The table below lists the Young's modulus, elastic constant C12, transverse speed of sound and maximum zone-centre phonon frequency without LO shift of 12 crystals that contain indium, all calculated with LDA in CP2K.

```
crystal       structure  Young's modulus (GPa)  C12 (GPa)  transverse speed of sound (km/s)  max. phonon at Γ, no LO shift (cm⁻¹)
GaIn3H12           R-3m                  55.49       13.7                               2.8                               1674.76
Ga2InBi2P         I-4m2                  58.58       35.0                               1.8                                293.22
InBSb2            P-4m2                  82.54       35.4                               2.3                                506.21
AlInP2            P-4m2                 103.65       36.4                               3.3                                421.03
InSb        zinc blende                  57.73       36.5                               2.0                                180.20
AlInAs2             R3m                  87.80       42.9                               2.7                                354.83
GaInSe3             R32                  53.90       68.8                               1.8                                221.12
InNiSb     half-Heusler                  99.07       73.3                               2.1                                163.33
InN            wurtzite                 149.65      114.3                               2.8                                582.06
Ga2InBiO6         P-3m1                 172.99      141.7                               2.9                                673.29
AlGaIn2O6         P-6m2                 227.31      162.5                               3.7                                739.14
ScZnInO4            R3m                 151.54      168.8                               3.2                                642.91
```

If you sort the table by maximum zone-centre phonon frequency without LO shift, you will find that a higher maximum zone-centre phonon frequency without LO shift generally means a higher transverse speed of sound. One exception is worth pointing out: GaIn3H12 has a higher maximum zone-centre phonon frequency without LO shift than AlInP2 (1674.76 cm⁻¹ against 421.03 cm⁻¹), but its transverse speed of sound is lower, 2.8 km/s compared with 3.3 km/s. Ga2InBi2P and InNiSb likewise do not follow this pattern. With 293.22 cm⁻¹, Ga2InBi2P has a higher maximum zone-centre phonon frequency without LO shift than InNiSb, which has 163.33 cm⁻¹, but the transverse speed of sound of Ga2InBi2P (1.8 km/s) is lower than that of InNiSb (2.1 km/s). The maximum zone-centre phonon frequency without LO shift ranges from 163.33 cm⁻¹ for InNiSb up to 1674.76 cm⁻¹ for GaIn3H12.